The table below has 10 crystals of space group P31m that contain sulfur in it. The columns are density, minimum direct gap and lattice parameter a. None of it is measured. It all comes from PBE runs in GPAW.

```
crystal        density (g/cm³)  minimum direct gap (eV)   a (Å)
Pb6Te3SeS2                6.16                    1.050  9.2391
Cd6Te2SeS3                5.16                    0.311  7.5719
Cd6TeSe2S3                5.10                    0.521  7.4900
Zn6Te3SeS2                5.04                    0.349  7.1678
Zn6Te2SeS3                4.81                    0.683  7.0163
Na2LiGa3Se3S3             4.10                    1.322  6.4301
Mg3Cd3Te2SeS3             4.08                    1.033  7.4994
Mg2Zn3SnSe3S3             3.91                    1.183  6.9572
Mg6Te2SeS3                2.94                    1.964  7.3791
Na2SO                     2.17                    1.552  7.1781
```

Now compare the density with the minimum direct gap. A higher density mostly comes with a smaller minimum direct gap. But look at Pb6Te3SeS2 and Zn6Te3SeS2. Pb6Te3SeS2 has the higher density, 6.16 g/cm³ against 5.04 g/cm³. Yet its minimum direct gap is larger: 1.050 eV against 0.349 eV. Split the table. The 7 crystals that contain tellurium have a mean density of 4.76 g/cm³. The others have 3.39 g/cm³. For the density, the two ends are Pb6Te3SeS2 at 6.16 g/cm³ and Na2SO at 2.17 g/cm³.

PBE usually gives volumes slightly larger than measured. So its densities come out slightly too low.